I calculated the Fermi velocities of 6 crystals that contain cadmium with RPBE, using GPAW 26.7.0, and put the results in the table below. For the structures I used PBE relaxations done in advance, with a different method from the one used here. The mean atomic mass in the table is taken from the formula and is not a calculation result.

\begin{tabular}{lrrr}
\hline
crystal & structure & mean Fermi velocity (×10⁵ m/s) & mean atomic mass (u) \\
\hline
CdCoO2 & P4/mmm & 1.2 & 50.8 \\
Zn3Cd & Pmm2 & 11.0 & 77.1 \\
Mn2CdHg & Heusler & 4.3 & 105.7 \\
ZnCdTe2 & R-3m & 5.2 & 108.2 \\
TaCdSb2 & P3m1 & 1.6 & 134.2 \\
HgCdTe2 & P-6m2 & 2.7 & 142.1 \\
\hline
\end{tabular}

In this set, the mean atomic mass and the Fermi velocity don't seem to be connected in any obvious way. Zn3Cd has the highest Fermi velocity in the table at 11.0 ×10⁵ m/s, and CdCoO2 has the lowest Fermi velocity at 1.2 ×10⁵ m/s.